Band gaps in a set of crystals that contain oxygen

Using ABINIT with AM05, we calculated the band gaps for 12 crystals that contain oxygen. The table shows what came out. Before these calculations, the structures were relaxed with a different method, r2SCAN. Unlike the other columns, the mean atomic mass is not calculated here but taken from the formula.

| crystal | band gap (eV) | mean atomic mass (u) |
|---|---|---|
| Ga2InCuO4 (P-6m2) | 0.000 | 48 |
| TeO3 (R-3c) | 1.419 | 44 |
| ZrTiGe2O6 (I4mm) | 1.603 | 38 |
| BaO2 (I4/mmm) | 2.187 | 56 |
| ZrTiPb2O6 (I4mm) | 2.238 | 65 |
| TiO2 (Pbca) | 2.251 | 27 |
| Nb2O5 (C2/m) | 2.580 | 38 |
| Hf2SiSnO8 (Imm2) | 2.586 | 53 |
| TaNb3O10 (Pm) | 2.666 | 44 |
| HfTiPb2O6 (Amm2) | 2.796 | 74 |
| Ta3NbO10 (Pm) | 2.870 | 57 |
| BeO (zinc blende) | 6.785 | 13 |

- The band gap spans from 0.000 eV for Ga2InCuO4 to 6.785 eV for BeO.
- For these crystals, the band gap and the mean atomic mass seem to vary independently of each other.
- ZrTiPb2O6 (2.238 eV) and TiO2 (2.251 eV) match closely in band gap. In mean atomic mass they are clearly apart, with 65 u and 27 u.